Listed are 17 films with (100) faces with their surface energy, electron affinity and minimum direct gap, as calculated in VASP with PBEsol.

| crystal | crystal structure | film | surface energy (J/m²) | electron affinity (eV) | minimum direct gap (eV) |
|---|---|---|---|---|---|
| Ba2CdAs2(100) | Cmc2_1 | 4.6 Å | 0.6 | 1.566 | 1.04 |
| ZrO2(100) | P4_2/nmc | 14.3 Å | 1.2 | 2.328 | 3.45 |
| ScInN2(100) | C2/m | 20.6 Å | 1.0 | 2.672 | 1.95 |
| Sr2ZnAsP(100) | Cmc2_1 | 6.3 Å | 1.0 | 3.334 | 0.27 |
| Ga3As2P(100) | Imm2 | 3.9 Å | 0.6 | 3.741 | 1.76 |
| Cd4HgTe5(100) | Imm2 | 6.9 Å | 0.3 | 3.852 | 1.32 |
| In5BiSb4(100) | Imm2 | 9.3 Å | 0.4 | 3.865 | 0.64 |
| AlIn2As3(100) | Imm2 | 8.4 Å | 0.6 | 3.980 | 1.15 |
| PbBr2(100) | rutile | 17.6 Å | 0.1 | 4.053 | 2.75 |
| ScTaO4(100) | I-4m2 | 5.9 Å | 1.0 | 4.091 | 2.44 |
| Al2Ga3As5(100) | I-4m2 | 8.0 Å | 0.7 | 4.177 | 1.34 |
| Al2InAs2P(100) | I-4m2 | 10.1 Å | 0.8 | 4.554 | 1.10 |
| TiSnO4(100) | Pmn2_1 | 7.7 Å | 1.8 | 4.705 | 1.50 |
| Si3GeC2(100) | C2 | 9.9 Å | 1.5 | 4.727 | 0.52 |
| AlGa2As3(100) | Imm2 | 6.0 Å | 0.8 | 4.951 | 0.73 |
| ZnTl2GeSe4(100) | I-42m | 11.9 Å | 0.2 | 4.951 | 0.59 |
| TiO2(100) | P2_1/c | 9.4 Å | 1.2 | 5.292 | 2.35 |

The largest electron affinity was found for TiO2(100), at 5.292 eV. The smallest electron affinity was that of Ba2CdAs2(100), at 1.566 eV. Sorting by electron affinity gave no clear order in surface energy. A similar electron affinity (4.053 eV for PbBr2(100), 4.091 eV for ScTaO4(100)) did not mean a similar surface energy, which came out as 0.1 J/m² and 1.0 J/m².